The table lists the ionisation energy, band gap and electron affinity of 9 films that contain gallium, calculated with PBEsol in the unnamed code.

| crystal | crystal structure | film | ionisation energy (eV) | band gap (eV) | electron affinity (eV) |
|---|---|---|---|---|---|
| AlGaIn3P5(010) | Cm | 6.0 Å | 5.4 | 0.5 | 4.832 |
| Ga2In2BiP3(010) | Cm | 6.1 Å | 4.8 | 0.2 | 4.638 |
| Al2GaInN4(100) | I-4 | 11.4 Å | 4.8 | 0.3 | 4.427 |
| AlGa4P2N3(11-20) | R3m | 5.1 Å | 5.2 | 0.9 | 4.318 |
| AlGa2In2As5(11-20) | R3m | 8.2 Å | 5.1 | 1.0 | 4.016 |
| GaInSb2(100) | Pmn2_1 | 8.9 Å | 4.6 | 0.6 | 3.967 |
| AlGa3PN3(010) | Cm | 8.3 Å | 5.1 | 1.2 | 3.892 |
| GaIn2Sb3(11-20) | P3m1 | 4.5 Å | 4.8 | 1.0 | 3.814 |
| Al3GaB2N6(10-10) | – | 9 Å, B at the surface | 6.3 | 3.2 | 3.032 |

As the band gap increases, the electron affinity mostly decreases. Compare AlGaIn3P5(010) with Ga2In2BiP3(010): the band gap is 0.5 eV against 0.2 eV, while the electron affinity is 4.832 eV against 4.638 eV, so AlGaIn3P5(010) has the larger electron affinity despite the larger band gap.